The following table holds the maximum atomic spin moments of 10 crystals of space group P4/mmm. The values come from calculations in the unnamed plane-wave code with HSE06. The geometries had been relaxed with r2SCAN before the present calculations. Unlike the other columns, the mean atomic mass comes directly from the formula.

| crystal | mean atomic mass (u) | max. spin moment of an atom (μB) |
|---|---|---|
| HfFePd6 | 109.1 | 3.91 |
| CsLiCoF4 | 39.3 | 2.59 |
| SrTiBi2O6 | 64.9 | 1.81 |
| Ga2CoNi | 64.3 | 1.28 |
| Ba2HfRuO6 | 65.0 | 1.20 |
| HfRuPb2O6 | 79.0 | 1.15 |
| Ba2TiRuO6 | 52.0 | 1.12 |
| ScRuBi2O6 | 66.0 | 0.75 |
| Ba2NbRuO6 | 56.5 | 0.66 |
| MgTiPt2 | 115.6 | 0.64 |

In the table, the maximum atomic spin moment of HfFePd6 (3.91 μB) is the largest, and that of MgTiPt2 (0.64 μB) the smallest. The table shows no clear relation between the mean atomic mass and the maximum atomic spin moment. Averaged over the 5 crystals that contain ruthenium, the maximum atomic spin moment is 0.98 μB. For the remaining crystals it is 2.05 μB.